**Crystals that contain germanium: band gaps**

The table below lists band gaps for 14 crystals that contain germanium, calculated with GLLB-SC in GPAW. Crystal structures were relaxed beforehand with rev-vdW-DF2. The mean atomic mass needs no calculation. It is fixed by the formula.

```
crystal            band gap (eV)  mean atomic mass (u)
GeSnSb4Te8 (C2/m)          0.348                121.37
Ge3PbTeSe2S (Pm)           0.401                 92.84
Ge2TeS (Pmc2_1)            1.131                 76.23
Ge3SnSe3S (Pm)             1.174                 75.70
ScGe2SbS5 (P3m1)           1.240                 52.48
Ge8TeSe4S3 (Pm)            1.274                 70.04
Ge3PbSe3S (Pm)             1.280                 86.76
Y2Ge2Te5 (P-3m1)           1.528                106.79
Ge3SnS4 (Pm)               1.664                 58.10
TiGeO3 (R-3)               2.053                 33.70
GeSnO2 (Cmc2_1)            2.750                 55.83
GeSiO3 (R-3)               4.683                 29.74
GeF2 (rutile)              4.991                 36.88
GeF2 (fluorite)            6.176                 36.88
```

Crystals with a larger band gap mostly have a lower mean atomic mass. Y2Ge2Te5 and Ge3SnSe3S run against this tendency. Y2Ge2Te5 has the larger band gap, 1.528 eV against 1.174 eV, yet its mean atomic mass is higher: 106.79 u against 75.70 u. The same deviation appears for Ge3PbSe3S and ScGe2SbS5. With 1.280 eV against 1.240 eV, the band gap of Ge3PbSe3S is larger. Its mean atomic mass, 86.76 u, is nevertheless higher than that of ScGe2SbS5, 52.48 u. Values of band gap range from 0.348 eV for GeSnSb4Te8 to 6.176 eV for GeF2 (fluorite). Mean band gap is 1.166 eV for the 7 crystals that contain sulfur and 3.218 eV for the rest.